Each row gives formation energy and density of states near the Fermi level for one of 10 crystals that contain strontium. The values come from PBEsol calculations in Quantum ESPRESSO 7.5.

| crystal | formation energy (eV/atom) | DOS within 0.2 eV of the Fermi level (states/eV per atom) |
|---|---|---|
| SrLa (CsCl type) | 0.24 | 1.7 |
| SrPtRu (Imma) | −0.25 | 0.7 |
| SrLaCd4 (F-43m) | −0.32 | 0.5 |
| Sr2Hg (I4/mmm) | −0.42 | 0.8 |
| SrCaAu4As4 (C2/m) | −0.49 | 0.2 |
| SrTaP2Br (Ima2) | −0.88 | 0.2 |
| Sr2PtS2O2 (I4/mmm) | −1.56 | 0.6 |
| Sr2FeCoO6 (Fm-3m) | −1.98 | 0.4 |
| Sr2ScRuO6 (C2/m) | −2.59 | 0.2 |
| Sr2TiNbO6 (Fm-3m) | −3.13 | 0.2 |

In most cases, the crystal with the higher density of states near the Fermi level also has the higher formation energy. The tendency does not hold for Sr2FeCoO6 and SrCaAu4As4. Here Sr2FeCoO6 has the higher density of states near the Fermi level, 0.4 states/eV per atom against 0.2 states/eV per atom, but a lower formation energy, −1.98 eV/atom against −0.49 eV/atom. SrLa and Sr2TiNbO6 mark the two ends of the formation energy range. The value is 0.24 eV/atom for SrLa and −3.13 eV/atom for Sr2TiNbO6. The mean formation energy is −2.31 eV/atom for crystals that contain oxygen, of which there are 4. For the rest it is −0.35 eV/atom.